### Electronic permittivity, effective hole mass and minimum optical phonon frequency of crystals of four elements

The electronic permittivity, effective hole mass and minimum optical phonon frequency of 12 crystals of four elements are tabulated below. I obtained them from calculations with PBEsol, carried out in the unnamed code.

```json
[
  {"crystal": "Mg2SiGeO6 (R3)", "electronic relative permittivity": 3.5, "hole mass (mₑ)": 2.2, "min. optical phonon at Γ (cm⁻¹)": 240.0},
  {"crystal": "Mg2ZnC3N6 (C2/m)", "electronic relative permittivity": 3.9, "hole mass (mₑ)": 1.0, "min. optical phonon at Γ (cm⁻¹)": 134.8},
  {"crystal": "Sc3AlIn2N6 (P31m)", "electronic relative permittivity": 6.6, "hole mass (mₑ)": 1.4, "min. optical phonon at Γ (cm⁻¹)": 128.1},
  {"crystal": "LuYV2O8 (I-4)", "electronic relative permittivity": 5.2, "hole mass (mₑ)": 2.0, "min. optical phonon at Γ (cm⁻¹)": 126.0},
  {"crystal": "Sc2AlIn2N5 (C2/m)", "electronic relative permittivity": 8.7, "hole mass (mₑ)": 0.7, "min. optical phonon at Γ (cm⁻¹)": 112.0},
  {"crystal": "MgCdSi2P4 (I-4)", "electronic relative permittivity": 9.9, "hole mass (mₑ)": 0.3, "min. optical phonon at Γ (cm⁻¹)": 82.5},
  {"crystal": "LuYAl2O6 (Imm2)", "electronic relative permittivity": 4.2, "hole mass (mₑ)": 1.0, "min. optical phonon at Γ (cm⁻¹)": 71.2},
  {"crystal": "Zn2BeSe2S (P3m1)", "electronic relative permittivity": 6.6, "hole mass (mₑ)": 0.3, "min. optical phonon at Γ (cm⁻¹)": 50.1},
  {"crystal": "Mg2Cd2Te3Se (C2)", "electronic relative permittivity": 6.7, "hole mass (mₑ)": 0.3, "min. optical phonon at Γ (cm⁻¹)": 41.4},
  {"crystal": "Cs2TiBr3Cl3 (R3m)", "electronic relative permittivity": 3.7, "hole mass (mₑ)": 1.0, "min. optical phonon at Γ (cm⁻¹)": 39.0},
  {"crystal": "CsRbPb2I6 (Pmn2_1)", "electronic relative permittivity": 5.1, "hole mass (mₑ)": 0.8, "min. optical phonon at Γ (cm⁻¹)": 16.8},
  {"crystal": "TiSnPb2O6 (Fm-3m)", "electronic relative permittivity": 7.2, "hole mass (mₑ)": 0.5, "min. optical phonon at Γ (cm⁻¹)": -139.0}
]
```

I see a tendency for the effective hole mass to run against the electronic permittivity: where the electronic permittivity is higher, the effective hole mass is mostly smaller. One exception is LuYV2O8: its electronic permittivity is higher than that of Mg2ZnC3N6 (5.2 against 3.9), yet its effective hole mass is larger (2.0 mₑ against 1.0 mₑ). Sc2AlIn2N5 and Zn2BeSe2S are a second exception: Sc2AlIn2N5 has the higher electronic permittivity (8.7 against 6.6), yet its effective hole mass of 0.7 mₑ is larger than the 0.3 mₑ of Zn2BeSe2S. I find the highest electronic permittivity for MgCdSi2P4, 9.9, and the lowest electronic permittivity for Mg2SiGeO6, 3.5. I compared Sc3AlIn2N6 and Mg2Cd2Te3Se: the electronic permittivity is 6.6 for Sc3AlIn2N6 and 6.7 for Mg2Cd2Te3Se, nearly equal, while the effective hole mass is 1.4 mₑ for Sc3AlIn2N6 and 0.3 mₑ for Mg2Cd2Te3Se. The phonon table uses negative numbers for imaginary frequencies. If the table contains one, the structure is not stable in the form shown, and I treat it accordingly.